Computed surface energy and net spin moment per atom of some films with (110) faces

The table below lists the surface energy and net spin moment per atom of 16 films with (110) faces, as calculated with PBE in GPAW 26.7.0.

```
crystal         crystal structure    film  surface energy (J/m²)  net moment per atom (μB)
NiMoSi(110)          half-Heusler   5.9 Å                    1.7                      0.20
Co3NiB2(110)                 Fmm2   3.6 Å                    2.4                      0.63
FeCoNi2(110)                 Pmm2   6.1 Å                    2.0                      1.48
CrAu4(110)                   I4/m   9.2 Å                    1.0                      0.80
CoCu2(110)               fluorite   5.9 Å                    1.1                      0.61
FeCoNi2B2(110)               Fmm2   3.6 Å                    2.3                      0.70
Co(110)                       fcc  12.4 Å                    2.5                      1.70
FeNi(110)                  P4/mmm   7.1 Å                    2.4                      1.73
MnAlAu2(110)              Heusler   6.8 Å                    1.0                      1.05
CoNiSi(110)          half-Heusler   5.7 Å                    1.7                      0.53
Al2CoNi(110)               P4/mmm   6.1 Å                    1.8                      0.06
Mn3Si(110)                  Fm-3m   8.0 Å                    2.7                      0.91
FeNi3B2(110)                 Fmm2   5.4 Å                    2.3                      0.49
NiCuRu(110)                  I4mm   7.3 Å                    2.2                      0.32
CoNiCu(110)                  I4mm   3.5 Å                    2.0                      0.85
MnCrTe2(110)               P4/mmm   5.7 Å                    0.2                      2.18
```

Knowing the net spin moment per atom of a crystal in this table tells us little about its surface energy. Averaged over the 10 crystals that contain nickel, the surface energy is 2.1 J/m². Over the remaining crystals it is 1.4 J/m². The highest surface energy in the table belongs to Mn3Si(110), at 2.7 J/m², and the lowest to MnCrTe2(110), at 0.2 J/m².